Computed mean nearest-neighbour distance and density of crystals that contain antimony

We run PBE calculations in VASP 6.6.1 on 18 crystals that contain antimony and collect their mean nearest-neighbour distance and density in the table below. The mean atomic mass in the table doesn't come from the calculations. We get it straight from the formula.

```
crystal              mean atomic mass (u)  mean nearest-neighbour distance (Å)  density (g/cm³)
AlGa5Sb6 (Cm)                          92                                2.691              5.1
ZnCdSn2Sb4 (I-42m)                    113                                2.742              5.5
Sr2Zr2Sb3Cl3 (Amm2)                    83                                2.845              4.4
BaSbBr (Fmmm)                         113                                3.115              4.8
Na4Hg2SbAs (Amm2)                      86                                3.051              5.4
Ga3Sb2N (Imm2)                         78                                2.235              5.7
In3SbP2 (C222)                         88                                2.641              4.9
Cs5Sr2Sb3 (I4/mmm)                    121                                3.765              4.0
La2CdNiSb4 (P-4m2)                    117                                3.010              7.4
BaSrIn4Sb4 (P-3m1)                    117                                3.007              5.4
InSbTe2O2 (Cmmm)                       87                                2.454              6.2
Bi2Sb2Te3Se3 (Pm)                     128                                2.923              6.4
AlGa2SbAs2N2 (P3m1)                    58                                2.111              5.4
Li16Sb2N8O (R-3)                       18                                2.019              3.0
AlSbP2 (R3m)                           53                                2.440              3.3
CdSb (rock salt)                      117                                3.014              7.1
AlSb4P5 (R3m)                          67                                2.535              3.4
Ga3Sb2P5 (R3m)                         61                                2.454              4.5
```

The mean nearest-neighbour distance runs from 2.019 Å for Li16Sb2N8O up to 3.765 Å for Cs5Sr2Sb3. The table shows a clear tendency. Crystals whose mean nearest-neighbour distance is larger mostly have a mean atomic mass that is higher too. Not every pair follows it. BaSbBr has a mean nearest-neighbour distance of 3.115 Å and Bi2Sb2Te3Se3 one of 2.923 Å, but the mean atomic mass of BaSbBr is 113 u, which is lower than the 128 u of Bi2Sb2Te3Se3. Keep in mind that calculations like these cannot show whether every one of these crystals can be made. Some exist only on paper.